## Computed density and minimum direct gap for crystals of space group Cm

Calculations with VASP 6.6.1 at the PBEsol level yielded the density and minimum direct gap reported below for 11 crystals of space group Cm.

```
crystal      density (g/cm³)  minimum direct gap (eV)
Ga3InN4                6.391                      1.0
Sc2GaInS6              3.674                      1.7
Y3AlSi6N8O6            4.085                      2.8
Al7GaN8                3.638                      3.8
Mg5Te3Se2              3.633                      2.1
Al8AsP7                2.468                      0.6
Al3Ga2P5               3.066                      1.9
ZnHgSnTe3              6.379                      0.9
Al3GaAsP3              3.153                      1.6
CdHgSn2Te4             7.090                      0.6
Mg3Zn3Se2S4            4.069                      1.6
```

Within this table, the density and the minimum direct gap show no clear relation to each other.